Table of gap between filled and empty levels and distance to the site's neighbours for aluminium-doped crystals that contain arsenic

This page collects calculated gap between filled and empty levels and distance to the site's neighbours for 9 aluminium-doped crystals that contain arsenic. The calculations used PBEsol in GPAW 26.7.0.

```json
[
  {"crystal": "ZnCdAsI", "crystal structure": "R3m", "defect": "Al-doped, cell of 28 atoms", "gap between filled and empty levels (eV)": 0.00, "mean distance to neighbours (Å)": 2.382},
  {"crystal": "GeAsSe", "crystal structure": "–", "defect": "Al-doped, sheet, cell of 24 atoms", "gap between filled and empty levels (eV)": 0.00, "mean distance to neighbours (Å)": 2.447},
  {"crystal": "GaAs", "crystal structure": "zinc blende", "defect": "Al-doped, cell of 32 atoms", "gap between filled and empty levels (eV)": 0.47, "mean distance to neighbours (Å)": 2.459},
  {"crystal": "Ga2InAs3", "crystal structure": "Pmm2", "defect": "Al-doped, cell of 24 atoms", "gap between filled and empty levels (eV)": 0.08, "mean distance to neighbours (Å)": 2.470},
  {"crystal": "Ga3InAs4", "crystal structure": "Amm2", "defect": "Al-doped, cell of 32 atoms", "gap between filled and empty levels (eV)": 0.02, "mean distance to neighbours (Å)": 2.472},
  {"crystal": "Ga5InAs6", "crystal structure": "Pmm2", "defect": "Al-doped, cell of 24 atoms", "gap between filled and empty levels (eV)": 0.23, "mean distance to neighbours (Å)": 2.475},
  {"crystal": "MgGa2SnAs4", "crystal structure": "I-42m", "defect": "Al-doped, cell of 32 atoms", "gap between filled and empty levels (eV)": 0.39, "mean distance to neighbours (Å)": 2.478},
  {"crystal": "Ga5SbAs4", "crystal structure": "R3m", "defect": "Al-doped, cell of 30 atoms", "gap between filled and empty levels (eV)": 0.00, "mean distance to neighbours (Å)": 2.479},
  {"crystal": "Ge3As4", "crystal structure": "I-43d", "defect": "Al-doped, cell of 28 atoms", "gap between filled and empty levels (eV)": 0.00, "mean distance to neighbours (Å)": 2.492}
]
```

Al-doped Ga3InAs4 and Al-doped Ga5InAs6 have nearly the same distance to the site's neighbours, 2.472 Å and 2.475 Å. Their gap between filled and empty levels differs clearly: 0.02 eV against 0.23 eV. The gap between filled and empty levels does not follow the distance to the site's neighbours in any obvious way.